**Films with (100) faces: calculated surface energy, density of states near the Fermi level and work function**

Here you find 9 films with (100) faces with their surface energy, density of states near the Fermi level and work function, each calculated with PBE in VASP 6.6.1.

\begin{tabular}{lrrrrr}
\hline
crystal & crystal structure & film & surface energy (J/m²) & DOS within 0.2 eV of the Fermi level (states/eV per atom) & work function (eV) \\
\hline
NbMo(100) & Cmmm & 9.7 Å & 3.1 & 1.32 & 3.72 \\
Hf4CuAu(100) & C2/m & 22.9 Å & 2.6 & 1.03 & 3.93 \\
ScNi2Si2(100) & I4/mmm & 3.8 Å & 1.8 & 0.71 & 4.50 \\
ZrCuSiAs(100) & P4/nmm & 3.7 Å & 1.4 & 0.56 & 4.68 \\
GaIn2Te3(100) & Immm & 6.5 Å & 0.3 & 0.54 & 4.57 \\
ZrNiGe2(100) & Pmn2\_1 & 7.9 Å & 1.2 & 0.54 & 4.07 \\
Si3GeC2(100) & Imm2 & 4.9 Å & 1.6 & 0.53 & 5.14 \\
CoNiSi4(100) & P4/nmm & 7.6 Å & 1.5 & 0.42 & 4.94 \\
Pt2SiGe(100) & Pmma & 9.9 Å & 0.5 & 0.19 & 4.76 \\
\hline
\end{tabular}

NbMo(100) has the highest surface energy in the table, 3.1 J/m², and GaIn2Te3(100) has the lowest, 0.3 J/m². In general, a higher density of states near the Fermi level goes with a higher surface energy in this table. Compare GaIn2Te3(100) and CoNiSi4(100): the density of states near the Fermi level is 0.54 states/eV per atom for GaIn2Te3(100) and 0.42 states/eV per atom for CoNiSi4(100), while the surface energy is 0.3 J/m² and 1.5 J/m². So GaIn2Te3(100) has the higher density of states near the Fermi level but a lower surface energy. ZrCuSiAs(100) likewise departs from the pattern when you set it beside Si3GeC2(100). Its density of states near the Fermi level is higher (0.56 states/eV per atom versus 0.53 states/eV per atom), but its surface energy is lower, with 1.4 J/m² against 1.6 J/m². GaIn2Te3(100) and Si3GeC2(100) have nearly the same density of states near the Fermi level (0.54 states/eV per atom and 0.53 states/eV per atom) but clearly different surface energies: 0.3 J/m² and 1.6 J/m².